### Point defects in crystals that contain iron: maximum shift of a host atom and maximum atomic spin moment

Set out below are the maximum shift of a host atom and maximum atomic spin moment of 13 point defects in crystals that contain iron. Every value was calculated with the unnamed plane-wave code, using r2SCAN.

\begin{tabular}{lrrrr}
\hline
crystal & crystal structure & defect & max. shift of a host atom (Å) & max. spin moment of an atom (μB) \\
\hline
FeSbO4 & I-4m2 & Sb vacancy, cell of 35 atoms & 0.560 & 3.8 \\
BiFeO3 & R3c & Fe vacancy, cell of 29 atoms & 0.269 & 3.7 \\
Sr2FeO3 & Immm & Kr interstitial, cell of 31 atoms & 2.461 & 3.5 \\
CaFeSeO & Pnma & Fe interstitial, cell of 33 atoms & 0.891 & 3.3 \\
FeCu2SnSe4 & I-42m & C interstitial, cell of 33 atoms & 0.963 & 3.3 \\
FeNi & P4/mmm & Fe vacancy, cell of 31 atoms & 0.115 & 3.1 \\
Fe7Pt & Im-3m & Fe vacancy (next to 6 Fe and 2 Pt), cell of 31 atoms & 0.076 & 3.0 \\
FeCo & P2\_1/m & Fe vacancy, cell of 31 atoms & 0.106 & 3.0 \\
Al3FeCo4 & Im-3m & Co-on-Al antisite, cell of 32 atoms & 0.042 & 2.9 \\
FeCo8Ni3 & P-31m & Ni-on-Co antisite (next to 8 Co, 1 Fe and 3 Ni), cell of 36 atoms & 0.023 & 2.9 \\
BaFe2As2 & I4/mmm & Fe vacancy, cell of 24 atoms & 0.316 & 2.8 \\
ThAl8Fe4 & I4/mmm & Al vacancy (10-fold site), cell of 25 atoms & 0.080 & 2.4 \\
FeS2 & Pnnm & Fe vacancy, cell of 47 atoms & 0.081 & 0.6 \\
\hline
\end{tabular}

The extremes of maximum shift of a host atom are found in the Kr interstitial in Sr2FeO3 (2.461 Å) and the Ni-on-Co antisite in FeCo8Ni3 (0.023 Å). Taken as a whole, the table shows the maximum shift of a host atom increasing with the maximum atomic spin moment, albeit not in every case. Compare the Fe vacancy in Fe7Pt with the Fe vacancy in BaFe2As2: the maximum atomic spin moment is larger for the Fe vacancy in Fe7Pt (3.0 μB, against 2.8 μB), whereas the maximum shift of a host atom is smaller (0.076 Å, against 0.316 Å). Those crystals that contain oxygen, 4 in number, average 1.045 Å in maximum shift of a host atom, whereas the rest average 0.200 Å.